Computed with PBEsol (VASP 6.6.1): electron affinity, ionisation energy and minimum direct gap for 12 films with (110) faces.

| crystal | crystal structure | film | electron affinity (eV) | ionisation energy (eV) | minimum direct gap (eV) |
|---|---|---|---|---|---|
| YNbO4(110) | C2/c | 9.5 Å | 1.950 | 5.34 | 3.44 |
| MgZnO2(110) | – | 8 Å, Zn at the surface | 3.324 | 4.57 | 2.64 |
| Mg3ZnO4(110) | P4/mmm | 8.5 Å | 2.409 | 4.83 | 2.80 |
| AgGaS2(110) | I-42d | 16.0 Å | 4.447 | 5.89 | 1.44 |
| NaBr(110) | rock salt | 12.6 Å | 2.331 | 5.98 | 3.65 |
| InAlSb2(110) | I-42d | 9.0 Å | 4.016 | 4.76 | 1.15 |
| TiO2(110) | rutile | 9.7 Å | 6.041 | 7.44 | 1.40 |
| LiCl(110) | rock salt | 14.3 Å | 1.485 | 6.68 | 5.19 |
| K2SiF6(110) | Fm-3m | 8.6 Å | 1.457 | 8.32 | 6.87 |
| Ba2YNbO6(110) | Fm-3m | 11.9 Å | 2.643 | 5.24 | 2.59 |
| BaPbTe2(110) | – | 10 Å, Pb at the surface | 4.519 | 5.31 | 0.88 |
| ScAlN2(110) | P4/mmm | 10.7 Å | 2.463 | 3.67 | 1.21 |

A larger electron affinity usually goes with a smaller minimum direct gap. One exception is MgZnO2(110). Its electron affinity is larger than that of ScAlN2(110) (3.324 eV vs 2.463 eV), but its minimum direct gap is larger (2.64 eV vs 1.21 eV). TiO2(110) tops the table in electron affinity with 6.041 eV, while K2SiF6(110) sits at the bottom with 1.457 eV.